The table below lists the formation energy and elastic constant C12 of 8 crystals of space group P3m1, all calculated with MACE-MPA-0 in MACE.

| crystal | formation energy (eV/atom) | C12 (GPa) |
|---|---|---|
| CaZn3O4 | -1.8504 | 86 |
| Mg3Cd3SeS5 | -0.9985 | 41 |
| MgVN2 | -0.8515 | 148 |
| EuZn2AsP | -0.7170 | 39 |
| SrMgCuAs2 | -0.6595 | 32 |
| NiPdSi | -0.4714 | 161 |
| Pb4Te2SeS | -0.3710 | 36 |
| In2Co3Cu3Ag3Pd | 0.1774 | 76 |

We see no clear link between the formation energy and the elastic constant C12 among these crystals. The highest formation energy belongs to In2Co3Cu3Ag3Pd (0.1774 eV/atom). The lowest formation energy belongs to CaZn3O4 (-1.8504 eV/atom).